Results for point defects in crystals that contain calcium: substitution energy and density of states near the Fermi level

We calculated the substitution energy and density of states near the Fermi level of 8 point defects in crystals that contain calcium with PBEsol, using VASP 6.6.1. The results are collected in the table.

\begin{tabular}{lrrrr}
\hline
crystal & crystal structure & defect & substitution energy (eV) & DOS within 0.4 eV of the Fermi level (states/eV per atom) \\
\hline
Ca4In2N & I4\_1/amd & C-doped, cell of 28 atoms & 3.663 & 0.415 \\
CaPd5 & P6/mmm & Na-doped, +1.6\% biaxial strain in the (0001) plane, cell of 36 atoms & 2.384 & 0.851 \\
CaCu2O3 & Pmmn & Cl-doped, cell of 48 atoms & 2.083 & 0.276 \\
CaGe2 & P6\_3mc & Zn-doped, cell of 24 atoms & 0.498 & 0.136 \\
CaLi2 & cubic Laves & Ba-doped, cell of 24 atoms & 0.213 & 0.775 \\
CaMgNi4 & F-43m & Cu-doped, cell of 24 atoms & 0.081 & 0.864 \\
CaHfAs2 & R-3m & Zr-doped, −0.5\% biaxial strain in the (0001) plane, cell of 28 atoms & -0.173 & 0.183 \\
CaN2 & I4/mmm & Hf-doped, cell of 24 atoms & -0.481 & 0.418 \\
\hline
\end{tabular}

Of the crystals in the table, Cu-doped CaMgNi4 had the highest density of states near the Fermi level (0.864 states/eV per atom) and Zn-doped CaGe2 the lowest density of states near the Fermi level (0.136 states/eV per atom). Sorting the crystals by substitution energy did not bring the density of states near the Fermi level into any clear order. We considered neutral defects only, with energies given for exchange of atoms with the pure elements.